## Results for films with (100) faces, work function and net spin moment per atom

Below are 14 films with (100) faces with their work function and net spin moment per atom. The values were calculated with PBEsol, using VASP 6.6.1.

| crystal | crystal structure | film | work function (eV) | net moment per atom (μB) |
|---|---|---|---|---|
| CdCoAs(100) | P4/nmm | 10.0 Å | 4.5 | 0.0 |
| FeBiI(100) | Pmn2_1 | 7.5 Å | 4.2 | 0.5 |
| NbVN2(100) | Imm2 | 8.5 Å | 4.1 | 0.2 |
| MnCoAs(100) | Pmm2 | 12.4 Å | 4.3 | 1.0 |
| Mn2Au5(100) | C2/m | 9.0 Å | 4.7 | 1.3 |
| CrO2(100) | P4_2/mnm | 6.6 Å | 6.0 | 0.7 |
| ScMnGa2Ni4(100) | – | 8 Å, Sc at the surface | 3.9 | 0.5 |
| TaMnGe4(100) | C2/m | 4.1 Å | 4.6 | 0.5 |
| Co2C(100) | Pnnm | 4.3 Å | 4.9 | 0.5 |
| GdFe2Ge2(100) | I4/mmm | 4.0 Å | 4.2 | 1.9 |
| AlCoPt(100) | I4mm | 4.1 Å | 4.6 | 0.6 |
| Ni2Ag3(100) | – | 8 Å, Ag at the surface | 4.6 | 0.1 |
| CaMn2Ge2(100) | I4/mmm | 3.9 Å | 4.0 | 1.3 |
| Mn2Cu3(100) | C2/m | 3.7 Å | 4.1 | 1.7 |

For this set, the net spin moment per atom and the work function appear unrelated. The net spin moment per atom is largest for GdFe2Ge2(100) (1.9 μB) and smallest for CdCoAs(100) (0.0 μB). Split the table by whether the crystals contain germanium: the 3 that do average 1.2 μB in net spin moment per atom, the others 0.6 μB.